What this table holds is the maximum zone-centre phonon frequency without LO shift, Poisson's ratio, density and longitudinal speed of sound of 18 crystals that contain strontium. None of it is measured: every value comes from SevenNet-0+D3(BJ) calculations run in SevenNet.

| crystal | structure | max. phonon at Γ, no LO shift (cm⁻¹) | Poisson's ratio | density (g/cm³) | longitudinal speed of sound (km/s) |
|---|---|---|---|---|---|
| SrCaZr2O6 | Cmmm | 762.2 | 0.260 | 4.89 | 7.4 |
| SrTaSbO6 | F-43m | 911.0 | 0.265 | 6.53 | 7.1 |
| BaSrZr2O6 | Fm-3m | 823.8 | 0.263 | 5.62 | 7.1 |
| SrZr2PbO6 | Cmmm | 751.3 | 0.279 | 6.67 | 6.3 |
| SrTaNO2 | P4mm | 637.7 | 0.261 | 7.82 | 6.1 |
| Sr3Ca2O5 | C2/m | 422.5 | 0.233 | 4.45 | 6.1 |
| Sr2NiSeO6 | I4/m | 725.8 | 0.330 | 5.78 | 6.0 |
| Sr2HfSnO6 | C2/m | 761.0 | 0.300 | 6.94 | 6.0 |
| Sr2ScTaO6 | C2/m | 809.7 | 0.360 | 6.25 | 5.9 |
| SrHf2PbO6 | Imm2 | 795.4 | 0.297 | 9.00 | 5.5 |
| Sr2ZnTeO6 | C2/m | 702.6 | 0.365 | 6.05 | 5.3 |
| Sr2SnPbO6 | C2/m | 657.9 | 0.328 | 6.92 | 5.3 |
| Sr2CdTeO6 | C2/m | 697.8 | 0.371 | 6.08 | 5.1 |
| SrLi3AlTe4 | P-43m | 368.7 | 0.329 | 3.94 | 3.2 |
| SrLi3ScTe4 | P-43m | 341.7 | 0.394 | 3.73 | 3.1 |
| Sr2ZnBiP | P2_1/m | 359.7 | 0.314 | 5.27 | 3.1 |
| SrLi3InTe4 | P-43m | 329.9 | 0.352 | 4.13 | 3.0 |
| CsSrI3 | cubic perovskite | 131.8 | 0.347 | 3.87 | 2.3 |

Of all the crystals here, the Poisson's ratio is highest for SrLi3ScTe4 (0.394) and lowest for Sr3Ca2O5 (0.233). On the whole, the higher the longitudinal speed of sound, the lower the Poisson's ratio, as a rule rather than without fail. Compare Sr2ScTaO6 with Sr2ZnBiP. The longitudinal speed of sound is higher for Sr2ScTaO6 (5.9 km/s against 3.1 km/s), but the Poisson's ratio of Sr2ScTaO6 is higher (0.360 against 0.314). For Sr3Ca2O5 and Sr2NiSeO6 the longitudinal speed of sound barely differs (6.1 km/s, 6.0 km/s), whereas the Poisson's ratio clearly does (0.233, 0.330). Of the crystals here, 5 contain tellurium. Their mean Poisson's ratio is 0.362, against 0.295 for the others.